Comparison of density and volume per atom across crystals of three elements

This page collects the density and volume per atom of 18 crystals of three elements, as calculated with PET-OMAD-S in UPET 0.3.1. The column for mean atomic mass is derived from the formula alone and is not a calculated result.

| crystal | structure | density (g/cm³) | volume per atom (Å³) | mean atomic mass (u) |
|---|---|---|---|---|
| Ba3PbTe4 | Pm-3m | 5.872 | 39.9 | 141.20 |
| TiSiO4 | P-3m1 | 1.916 | 20.2 | 23.32 |
| Ca2PbO4 | Pbam | 6.091 | 13.7 | 50.19 |
| YAuO2 | P6_3/mmc | 8.175 | 16.1 | 79.47 |
| Pt2Bi3As | P2_1 | 12.920 | 23.4 | 182.00 |
| GaAgTe2 | P-4m2 | 5.967 | 30.1 | 108.20 |
| MgCd3Ag4 | Im-3m | 9.152 | 18.0 | 99.13 |
| Mg2GeSe3 | P-3m1 | 4.750 | 20.9 | 59.69 |
| WSi2C3 | I-4m2 | 6.858 | 11.1 | 46.01 |
| La2Mn2I | P-6m2 | 7.067 | 24.2 | 102.92 |
| NiPtTe2 | R3m | 10.111 | 20.9 | 127.24 |
| MgHgTe10 | C2/m | 6.665 | 31.2 | 125.07 |
| AlSb2As3 | P3m1 | 4.509 | 30.4 | 82.54 |
| SiGe3O8 | C2/m | 5.745 | 9.0 | 31.16 |
| VW4Si10 | I4/mmm | 8.940 | 13.2 | 71.14 |
| KLaBi | I4/mmm | 5.374 | 39.9 | 129.00 |
| Si2GeSn | Pm | 4.294 | 23.9 | 61.88 |
| HfWN2 | P-3m1 | 15.083 | 10.7 | 97.59 |

The mean atomic mass of NiPtTe2 and of KLaBi is nearly identical, at 127.24 u and 129.00 u, yet the volume per atom is 20.9 Å³ for NiPtTe2 and 39.9 Å³ for KLaBi. On the whole, crystals with a higher mean atomic mass also have a larger volume per atom, though the trend is not strict.

One exception is HfWN2 against TiSiO4: HfWN2 has the higher mean atomic mass (97.59 u against 23.32 u), yet its volume per atom is smaller, at 10.7 Å³ compared with 20.2 Å³. NiPtTe2 and AlSb2As3 go against the tendency as well. With 127.24 u, NiPtTe2 has the higher mean atomic mass (the figure for AlSb2As3 is 82.54 u), but at 20.9 Å³ its volume per atom is smaller than that of AlSb2As3, 30.4 Å³.